### Films that contain rubidium compared by band gap and ionisation energy

The band gap and ionisation energy of 13 films that contain rubidium were calculated with PBE in GPAW and are gathered in the table that follows.

```
crystal	crystal structure	film	band gap (eV)	ionisation energy (eV)
RbClO3(11-20)	R3m	6.1 Å	5.3	6.489
Rb2KScH6(110)	Fm-3m	9.7 Å	2.7	4.701
Rb2TiCl6(111)	Fm-3m	5.9 Å	2.3	6.769
Rb2PtC2(11-20)	P-3m1	8.2 Å	0.4	2.345
Cs2RbNaI4(11-20)	–	11 Å, Na at the surface	3.4	5.394
RbKY2F8(11-20)	–	8 Å, Rb at the surface	6.4	7.526
RbKIBr(110)	P4/mmm	7.1 Å	4.1	5.802
CsRbSnBr6(110)	F-43m	3.9 Å	2.0	6.502
RbAuBr3(010)	C2/m	11.2 Å	1.0	6.345
RbKAu2(110)	Heusler	14.5 Å	0.5	3.408
Rb2Se(111)	antifluorite	9.2 Å	1.7	3.021
RbH(001)	rock salt	6.0 Å	2.9	3.425
RbAlF4(100)	P4/mbm	5.2 Å	5.8	7.418
```

No crystal here exceeds RbKY2F8(11-20) in ionisation energy, and none falls below Rb2PtC2(11-20), whose value of 2.345 eV compares with 7.526 eV for RbKY2F8(11-20). Sorting the table by band gap shows the ionisation energy changing in the same direction in most cases, if not in all. Compare Cs2RbNaI4(11-20) with CsRbSnBr6(110). The former has the larger band gap, 3.4 eV against 2.0 eV, but its ionisation energy is lower, 5.394 eV against 6.502 eV.